Films with (0001) faces: ionisation energy, electron affinity and minimum direct gap

The table lists the ionisation energy, electron affinity and minimum direct gap of 15 films with (0001) faces, which we calculate with PBE in CP2K. All crystal structures are relaxed beforehand with PBEsol.

```
crystal         crystal structure                    film  ionisation energy (eV)  electron affinity (eV)  minimum direct gap (eV)
Na3Sb(0001)              P6_3/mmc                  18.9 Å                    2.86                     2.3                    0.579
Ge(0001)                 P6_3/mmc         6.6 Å, H-capped                    4.58                     3.9                    0.708
Sr3GaN3(0001)              P6_3/m                  10.7 Å                    3.41                     2.6                    0.847
Li3Bi(0001)              P6_3/mmc                   4.2 Å                    2.95                     2.0                    0.955
In2O3(0001)                  R-3c                  12.1 Å                    6.38                     5.1                    1.306
Sn3N4(0001)                P6_3/m                   3.4 Å                    6.28                     5.1                    1.341
Mg2Pt3O8(0001)               R-3m                  14.5 Å                    6.65                     5.3                    1.365
GaInO3(0001)                  R-3                  18.8 Å                    6.28                     4.6                    1.715
Si3N4(0001)                     –   7 Å, N at the surface                    5.98                     4.0                    2.057
ScGa3O6(0001)                   –  9 Å, Sc at the surface                    3.87                     1.2                    2.821
Ga2O3(0001)                  R-3c                  11.2 Å                    6.96                     4.2                    2.834
AlGa3O6(0001)                   –  9 Å, Al at the surface                    6.98                     3.9                    3.120
GeO2(0001)                 P3_221                  11.4 Å                    8.33                     4.7                    3.849
SiO2(0001)                 P3_221                   9.1 Å                    8.43                     4.4                    4.042
LiNbO3(0001)                  R-3                   4.7 Å                    6.79                     2.7                    4.072
```

With 4.072 eV, LiNbO3(0001) tops the table in minimum direct gap, and Na3Sb(0001) comes last with 0.579 eV. In most cases, the crystal with the larger minimum direct gap also has the higher ionisation energy. The tendency does not hold for ScGa3O6(0001) and In2O3(0001). With a minimum direct gap of 2.821 eV, ScGa3O6(0001) exceeds In2O3(0001) (1.306 eV) in this respect, but its ionisation energy of 3.87 eV is lower than that of In2O3(0001), which is 6.38 eV. The 9 crystals that contain oxygen have a mean minimum direct gap of 2.792 eV, and the others one of 1.081 eV.